GPAW calculations with PBEsol provided the minimum optical phonon frequency, maximum zone-centre phonon frequency without LO shift, mean nearest-neighbour distance and formation energy of the 7 crystals of four elements in the table.

```
crystal             min. optical phonon at Γ (cm⁻¹)  max. phonon at Γ, no LO shift (cm⁻¹)  mean nearest-neighbour distance (Å)  formation energy (eV/atom)
Ca3Ag3AsP2 (P-62m)                             83.1                                271.51                                2.742                      −0.807
CaZnHgS3 (P3m1)                                19.2                                336.35                                2.456                      −0.903
NiRuSiGe (P2_1)                               113.4                                379.79                                2.382                      −0.482
Si2Ge2SnC (I-4m2)                              42.2                                507.65                                2.245                       0.412
YNbSN2 (P-6m2)                                 74.3                                796.19                                2.181                      −1.496
K2NbSbO6 (Fm-3m)                              143.2                                842.96                                2.146                      −2.141
MgAl4PbO8 (F-43m)                             144.0                                795.19                                1.976                      −2.581
```

Si2Ge2SnC has the highest formation energy in the table, 0.412 eV/atom. The lowest value, −2.581 eV/atom, belongs to MgAl4PbO8. Crystals with a higher formation energy generally have a larger mean nearest-neighbour distance as well. Si2Ge2SnC departs from this tendency: its formation energy is higher than that of Ca3Ag3AsP2 (0.412 eV/atom against −0.807 eV/atom), yet its mean nearest-neighbour distance is smaller (2.245 Å against 2.742 Å).